## Data set: outward shift of the neighbours, gap between filled and empty levels, maximum shift of a host atom and defect formation energy of point defects in crystals that contain tin

This data set lists the outward shift of the neighbours, gap between filled and empty levels, maximum shift of a host atom and defect formation energy of 7 point defects in crystals that contain tin, all calculated with PBEsol in VASP 6.6.1.

\begin{tabular}{lrrrrrr}
\hline
crystal & crystal structure & defect & mean outward shift of neighbours (Å) & gap between filled and empty levels (eV) & max. shift of a host atom (Å) & defect formation energy (eV) \\
\hline
Ge7Sn & I-42m & Sn vacancy, cell of 31 atoms & -0.46 & 0.000 & 0.5 & 2.34 \\
Si14GeSn & P-42m & Si vacancy (site 5 of 5), cell of 31 atoms & -0.18 & 0.000 & 0.2 & 3.52 \\
SnS2 & – & S-on-Sn antisite, sheet, cell of 36 atoms & -0.12 & 1.435 & 0.1 & 3.35 \\
SiSn3O8 & Immm & O vacancy (next to 1 Si and 2 Sn), cell of 35 atoms & -0.05 & 1.531 & 0.2 & 3.57 \\
HfSnO4 & Cmmm & O vacancy (next to 1 Hf and 2 Sn), +3\% biaxial strain in the (001) plane, cell of 23 atoms & -0.02 & 0.991 & 0.2 & 4.21 \\
Sc2Ni2SnTe & R3m & Sn-on-Te antisite, cell of 24 atoms & 0.02 & 0.000 & 0.1 & 0.75 \\
Si11Sn & P-4m2 & Sn-on-Si antisite (site 1 of 6), cell of 24 atoms & 0.17 & 0.000 & 0.2 & 0.55 \\
\hline
\end{tabular}

The defect formation energy ranges from 0.55 eV for the Sn-on-Si antisite in Si11Sn up to 4.21 eV for the O vacancy in HfSnO4. In general, the defect formation energy follows the gap between filled and empty levels: where the gap between filled and empty levels is larger, the defect formation energy is usually higher too. One departure from this trend is the S-on-Sn antisite in SnS2: its gap between filled and empty levels of 1.435 eV is larger than that of the Si vacancy in Si14GeSn (0.000 eV), yet its defect formation energy, 3.35 eV, is lower than the 3.52 eV of the Si vacancy in Si14GeSn. Only neutral defects are included, and their energies are stated for atoms exchanged with the pure elements.